# Volume per atom, Debye temperature and shear modulus calculated for crystals of space group R32

Calculated values of the volume per atom, Debye temperature and shear modulus for 14 crystals of space group R32 are summarized below. The calculations used SevenNet-0 as implemented in SevenNet. The mean atomic mass needs no calculation, since it follows from the chemical formula alone.

| crystal | volume per atom (Å³) | mean atomic mass (u) | elastic Debye temperature (K) | shear modulus (GPa) |
|---|---|---|---|---|
| CdSnS3 | 22.892 | 65 | 205 | 14 |
| RbZn2BBr2O3 | 24.616 | 48 | 209 | 11 |
| Nb3Pt2Mo3 | 16.704 | 120 | 247 | 42 |
| Cr3Pt2W3 | 14.576 | 137 | 250 | 51 |
| SrY2B2O7 | 18.738 | 33 | 264 | 13 |
| YTlO3 | 15.044 | 68 | 300 | 37 |
| ZnSnO3 | 11.898 | 46 | 368 | 40 |
| ScIn3O6 | 12.981 | 49 | 429 | 57 |
| WTeO6 | 12.816 | 51 | 485 | 80 |
| AlInO3 | 10.913 | 38 | 540 | 75 |
| HfTi2N3 | 10.582 | 53 | 582 | 122 |
| YAlO3 | 11.699 | 33 | 583 | 74 |
| ScGaO3 | 11.002 | 33 | 591 | 76 |
| ScAl3O6 | 9.549 | 22 | 817 | 105 |

As a rule, though not without exceptions, the crystals with the larger volumes per atom show the lower Debye temperatures. YAlO3 runs against this trend. Its volume per atom is larger than that of AlInO3 (11.699 Å³ against 10.913 Å³), yet its Debye temperature is higher (583 K against 540 K). Averaged over the 3 crystals that contain aluminium, the Debye temperature is 647 K. For the remaining crystals, the average is 357 K.